### Point defects in crystals that contain phosphorus, calculated defect formation energy and maximum shift of a host atom

Below are the defect formation energy and maximum shift of a host atom of 9 point defects in crystals that contain phosphorus. The values come from PBEsol calculations done in Quantum ESPRESSO, not from measurement.

| crystal | crystal structure | defect | defect formation energy (eV) | max. shift of a host atom (Å) |
|---|---|---|---|---|
| B2PN | R3m | N vacancy, cell of 51 atoms | 2.05 | 1.713 |
| Ti5P4C | R-3m | Ti vacancy (site 3 of 3), cell of 29 atoms | 4.44 | 0.174 |
| Au2P3 | C2/m | N interstitial, cell of 31 atoms | 1.47 | 0.465 |
| Al4Ga2As5P | P3m1 | As-on-Ga antisite (site 1 of 2), cell of 36 atoms | 2.01 | 0.206 |
| AlP | wurtzite | P interstitial, cell of 37 atoms | 3.98 | 1.229 |
| AlGaAsP | Pmm2 | As-on-P antisite, cell of 32 atoms | 0.23 | 0.069 |
| LaYP2O8 | I-4m2 | O vacancy (site 1 of 2), cell of 35 atoms | 4.97 | 0.150 |
| Al2AsP | P-4m2 | O interstitial, cell of 33 atoms | −1.97 | 0.436 |
| GaP | R-3m | P-on-Ga antisite, +0.75% biaxial strain in the (0001) plane, cell of 28 atoms | 1.47 | 0.143 |

Of all entries, the O vacancy in LaYP2O8 has the highest defect formation energy (4.97 eV), while the O interstitial in Al2AsP has the lowest (−1.97 eV). We see no clear connection between the defect formation energy and the maximum shift of a host atom among these crystals. Averaged over the 3 crystals that contain arsenic, the defect formation energy is 0.09 eV. For the rest it is 3.06 eV. For the defect energies, the defects are taken as neutral and the atoms are exchanged with the pure elements.